### Minimum direct gap and mean nearest-neighbour distance of crystals that contain hafnium

The data set covers 18 crystals that contain hafnium. For each of them the table gives the minimum direct gap and mean nearest-neighbour distance, calculated with PBEsol in SIESTA 5.4.2.

| crystal | structure | minimum direct gap (eV) | mean nearest-neighbour distance (Å) |
|---|---|---|---|
| ZrHfS4 | P2_1/m | 0.8 | 2.54 |
| Ba3ZrHf2O9 | P4/mmm | 3.4 | 2.25 |
| Hf3SnO8 | Cmmm | 1.9 | 2.19 |
| KHf2BiO6 | I-42m | 2.2 | 2.18 |
| ZrHf4O10 | C2/m | 3.6 | 2.18 |
| SrHfO3 | Imma | 4.0 | 2.16 |
| HfTiO4 | R-3m | 1.8 | 2.09 |
| ZrHfO4 | P2_1/c | 3.6 | 2.08 |
| ZrHfO4 | P4/nbm | 3.8 | 2.08 |
| Zr3HfO8 | Pmm2 | 4.1 | 2.08 |
| ZrHfO4 | P-4m2 | 4.2 | 2.07 |
| Zr3HfO8 | P-42m | 4.1 | 2.07 |
| ZrHfO4 | I4_1/a | 4.2 | 2.07 |
| HfZnF6 | Fm-3m | 6.9 | 1.99 |
| SrHfAl2O6 | P4/mmm | 2.7 | 1.98 |
| Hf2SiGeO8 | P3m1 | 3.5 | 1.76 |
| HfSiO4 | P-6m2 | 5.3 | 1.70 |
| HfSi2O6 | C222 | 5.2 | 1.66 |

The minimum direct gap and the mean nearest-neighbour distance tend to run against each other: where the minimum direct gap is larger, the mean nearest-neighbour distance is mostly smaller. SrHfO3 has a larger minimum direct gap than SrHfAl2O6 (4.0 eV against 2.7 eV), yet its mean nearest-neighbour distance is larger (2.16 Å against 1.98 Å). I find the largest mean nearest-neighbour distance for ZrHfS4 (2.54 Å) and the smallest mean nearest-neighbour distance for HfSi2O6 (1.66 Å). Some of the crystals in this data set exist only on paper, and calculations like these do not show which of them can be made.